The values in the following table are the work function and density of states near the Fermi level of 15 films with (010) faces. I obtained them from r2SCAN calculations carried out in the unnamed plane-wave code. The structures used here had been relaxed beforehand with PBEsol, not with the method of the calculations themselves.

```
crystal          crystal structure    film  work function (eV)  DOS within 0.2 eV of the Fermi level (states/eV per atom)
ZrHfTiN3(010)                 Imm2   8.9 Å               2.160                                                      0.445
TiMo3N2(010)                  Imm2   8.4 Å               3.841                                                      0.538
Co3B(010)                     Pnma   9.8 Å               4.093                                                      0.709
AuPdSn8(010)                  C222  11.5 Å               4.138                                                      0.404
Al3Cu2(010)                   C2/m   8.7 Å               4.207                                                      0.328
WMo4C5(010)                   Amm2  14.5 Å               4.221                                                      0.314
HfMoAs2(010)                  Imm2   7.1 Å               4.476                                                      0.645
TaWMoP3(010)                  Amm2   6.5 Å               4.483                                                      0.650
TiNi2Pt2Mo(010)                 Cm   4.1 Å               4.548                                                      1.082
Al5Cu4Ag(010)                   Cm   6.1 Å               4.723                                                      0.293
WMo2(010)                     C2/m   6.6 Å               4.792                                                      0.898
NiPdSi(010)                   Amm2  11.2 Å               4.929                                                      0.328
NiAs(010)                   Cmc2_1  16.2 Å               4.985                                                      0.449
Ta2NbTe6(010)                 C2/m   5.4 Å               5.235                                                      0.596
RuWO4(010)                    Cmmm   3.4 Å               5.857                                                      0.848
```

I find no clear connection between density of states near the Fermi level and work function among these crystals. Taking only the 3 crystals that contain titanium, I get a mean work function of 3.516 eV. For the rest the mean is 4.678 eV.